**Table of gap between filled and empty levels and maximum atomic spin moment: point defects in crystals that contain oxygen**

We calculated gap between filled and empty levels and maximum atomic spin moment for 9 point defects in crystals that contain oxygen with PBE0, running the unnamed code. The values follow. Before these calculations, all structures had been relaxed with r2SCAN.

| crystal | crystal structure | defect | gap between filled and empty levels (eV) | max. spin moment of an atom (μB) |
|---|---|---|---|---|
| MgSiO3 | R3c | Mg vacancy, cell of 39 atoms | 0.905 | 0.298 |
| LiCoO2 | R-3m | Co vacancy, cell of 27 atoms | 1.402 | 0.288 |
| Lu3GaO6 | R-3 | Pb-doped, cell of 40 atoms | 1.796 | 0.175 |
| HfVO4 | P2_1 | Li interstitial, cell of 25 atoms | 1.950 | 1.403 |
| BaO2 | Pnma | F-doped, cell of 24 atoms | 1.981 | 0.337 |
| Lu4S5O | C2 | 5% As | 2.212 | 0.399 |
| Li4Nb3Mn3Te2O16 | Cm | Li vacancy (site 2 of 4), cell of 27 atoms | 2.769 | 4.193 |
| ZrHf3O8 | I-42m | Hf vacancy (site 2 of 2), cell of 47 atoms | 2.948 | 0.790 |
| BiVO4 | I4_1/a | far pair of Cl dopants, cell of 24 atoms | 3.350 | 0.717 |

- Of all entries, BiVO4 (far pair of Cl dopants) has the largest gap between filled and empty levels (3.350 eV) and the Mg vacancy in MgSiO3 the smallest (0.905 eV).
- Where the maximum atomic spin moment is larger, the gap between filled and empty levels is mostly larger too.
- The tendency fails for the Mg vacancy in MgSiO3 and Pb-doped Lu3GaO6: maximum atomic spin moment 0.298 μB against 0.175 μB, gap between filled and empty levels 0.905 eV against 1.796 eV. The crystal with the larger maximum atomic spin moment, the Mg vacancy in MgSiO3, has the smaller gap between filled and empty levels.